## Calculated elastic constant C44, elastic constant C11, density and shear modulus of crystals that contain bismuth

The table below lists the elastic constant C44, elastic constant C11, density and shear modulus of 14 crystals that contain bismuth, all calculated with PET-MAD-S 1.6 in UPET.

| crystal | C44 (GPa) | C11 (GPa) | density (g/cm³) | shear modulus (GPa) |
|---|---|---|---|---|
| Mg4Bi2O9 (P-3c1) | 74.1 | 258.34 | 6.36 | 78.0 |
| InBi3N4 (Pm-3m) | 69.6 | 269.46 | 10.57 | 77.7 |
| Sc6GaBiC2 (P4/mmm) | 64.4 | 206.66 | 5.19 | 71.8 |
| GaIn2BiO6 (R3) | 59.2 | 271.94 | 8.01 | 61.6 |
| BaHfBiP (R3m) | 50.1 | 95.42 | 8.03 | 36.7 |
| Pt4Bi7Sb (R3) | 37.3 | 136.41 | 12.85 | 35.3 |
| Al2GaBiAs2 (I-4m2) | 45.8 | 104.22 | 5.19 | 34.4 |
| AlIn2Bi3 (P3m1) | 17.8 | 69.39 | 6.75 | 20.1 |
| Ca4InBi (P4mm) | 21.4 | 37.13 | 3.98 | 16.8 |
| ThBi (CsCl type) | 14.1 | 85.48 | 11.95 | 13.9 |
| LiBi (P4/mmm) | 7.3 | 90.42 | 7.53 | 11.6 |
| Mg2CdBi2 (P-3m1) | 7.2 | 58.88 | 6.72 | 6.9 |
| CaBi3 (Cu3Au type) | 13.8 | 50.16 | 9.04 | 5.7 |
| Cd4BiAsCl2 (P3m1) | 7.3 | 44.93 | 5.26 | 5.5 |

There is a rough trend that the shear modulus is higher where the elastic constant C11 is higher. The trend breaks for Mg2CdBi2 and Ca4InBi. Mg2CdBi2 has an elastic constant C11 of 58.88 GPa and Ca4InBi one of 37.13 GPa, yet the shear modulus is 6.9 GPa for Mg2CdBi2 and 16.8 GPa for Ca4InBi, so lower for Mg2CdBi2. GaIn2BiO6 and Mg4Bi2O9 also go against the trend: the elastic constant C11 of GaIn2BiO6 is higher (271.94 GPa against 258.34 GPa), yet its shear modulus is lower (61.6 GPa against 78.0 GPa).